The following table summarizes the lattice parameter a, lattice parameter b and density calculated for 11 crystals of space group P1 that contain platinum, where every calculation used PBEsol in the unnamed code.

```json
[
  {"crystal": "Sr4Ca2Li3Pt3", "a (Å)": 7.46, "b (Å)": 7.47, "density (g/cm³)": 4.79},
  {"crystal": "Pd3PtTe2Se2S4", "a (Å)": 5.62, "b (Å)": 5.80, "density (g/cm³)": 6.68},
  {"crystal": "PdPtTeSeS2", "a (Å)": 5.65, "b (Å)": 5.80, "density (g/cm³)": 7.31},
  {"crystal": "PtSn3P2", "a (Å)": 5.39, "b (Å)": 6.04, "density (g/cm³)": 7.52},
  {"crystal": "PdPt3Te2Se2S4", "a (Å)": 5.62, "b (Å)": 5.79, "density (g/cm³)": 7.73},
  {"crystal": "Ni2PtRuSi2Ge2", "a (Å)": 5.34, "b (Å)": 5.99, "density (g/cm³)": 9.28},
  {"crystal": "Al8Ag3Au4Pt", "a (Å)": 6.39, "b (Å)": 6.43, "density (g/cm³)": 9.52},
  {"crystal": "La2AuPt3Si3Sn", "a (Å)": 5.92, "b (Å)": 5.92, "density (g/cm³)": 10.67},
  {"crystal": "La2AuPt3SiSn3", "a (Å)": 6.16, "b (Å)": 6.19, "density (g/cm³)": 11.01},
  {"crystal": "PdPt3Si2Ge2", "a (Å)": 5.64, "b (Å)": 6.04, "density (g/cm³)": 11.99},
  {"crystal": "Co6PtRh4Ir", "a (Å)": 4.91, "b (Å)": 5.27, "density (g/cm³)": 12.92}
]
```

Among the crystals in the table, Sr4Ca2Li3Pt3 has the largest lattice parameter b (7.47 Å), whereas Co6PtRh4Ir has the smallest (5.27 Å). In general, a larger lattice parameter b goes along with a larger lattice parameter a in this set.

This trend does not hold for every pair, however. Of PtSn3P2 and PdPtTeSeS2, PtSn3P2 has the larger lattice parameter b (6.04 Å against 5.80 Å), yet its lattice parameter a (5.39 Å) is smaller than that of PdPtTeSeS2 (5.65 Å). Another case of this kind is Ni2PtRuSi2Ge2, whose lattice parameter b of 5.99 Å exceeds the 5.80 Å of Pd3PtTe2Se2S4, yet whose lattice parameter a of 5.34 Å is smaller than the corresponding 5.62 Å.